## Change in volume per atom and distance to the site's neighbours of point defects in crystals that contain silicon

The table listed the change in volume per atom and distance to the site's neighbours of 12 point defects in crystals that contain silicon, calculated with PET-OMat-S in UPET.

```
crystal   crystal structure                      defect  change in volume (%)  mean distance to neighbours (Å)
Y2Si2O7                C2/m  Fe-doped, cell of 33 atoms                  2.42                           1.8442
SiC                wurtzite   V-doped, cell of 36 atoms                  0.64                           1.9521
Si3N4                 I-43d                    16.7% In                 10.76                           2.0429
SiGeO4               C222_1  Bi-doped, cell of 24 atoms                  7.47                           2.1353
Si4Sn                 I-4m2                    6.25% Co                 −1.79                           2.3671
Si14GePb              P-42m  Ga-doped, cell of 32 atoms                  0.68                           2.4200
NiMoSi         half-Heusler  Al-doped, cell of 24 atoms                  0.75                           2.4663
Si6Ge5Sn               P3m1                    16.7% Ga                  1.77                           2.4795
Si3Ge                 P-3m1  Sb-doped, cell of 32 atoms                  1.54                           2.5824
Si                  diamond                    3.12% Sb                  1.65                           2.5836
Si3Ge5                   Cm                    8.33% Sb                  2.25                           2.6285
NiSi2              fluorite  Zr-doped, cell of 24 atoms                  5.58                           2.6319
```

Zr-doped NiSi2 showed the largest distance to the site's neighbours in the table (2.6319 Å), while the smallest distance to the site's neighbours, 1.8442 Å, was found for Fe-doped Y2Si2O7. The distance to the site's neighbours of a crystal here gave no useful indication of its change in volume per atom.